The following table holds calculated values of the maximum atomic spin moment and band gap on the k-point mesh for 15 crystals that contain manganese. The calculations were done with r2SCAN in VASP 6.6.1. All structures used here had first been relaxed with PBE+U. A gap below 0.1 eV counts as zero. No calculation was needed for the mean atomic mass, since it follows from the formula.

```
crystal             mean atomic mass (u)  max. spin moment of an atom (μB)  gap on the k-point mesh (eV)
Ba2Ca2MnF10 (C2/m)                    40                               4.6                          3.94
RbMgMnF6 (Imma)                       31                               3.7                          1.12
KMnPtF5 (Imma)                        48                               4.6                          0.97
Mg2MnOsO6 (P2_1/c)                    39                               3.8                          0.63
Li4MnFe3O8 (P-1)                      24                               4.1                          0.59
MnNiP2O8 (P2_1/m)                     25                               3.1                          0.47
Sr3Mn2CrO9 (R3m)                      38                               2.8                          0.21
K2Na6Mn5O10 (Cm)                      28                               3.4                          0.15
BaScMn4O7 (C2)                        40                               4.3                          0.11
Na14MnFeO9 (P3)                       23                               4.4                          0.00
Ca2MnNiO5 (Ima2)                      30                               3.0                          0.00
Mn3Tl2BiO8 (R-3m)                     65                               4.2                          0.00
MnCrO3F2 (Cmcm)                       28                               4.4                          0.00
Li4Mn3O6 (P1)                         22                               4.4                          0.00
MnCo4SbO8 (C2/m)                      39                               3.8                          0.00
```

Within this table, the maximum atomic spin moment gives no clear indication of the mean atomic mass. The mean maximum atomic spin moment is 4.3 μB among the 4 crystals that contain fluorine and 3.8 μB among the others.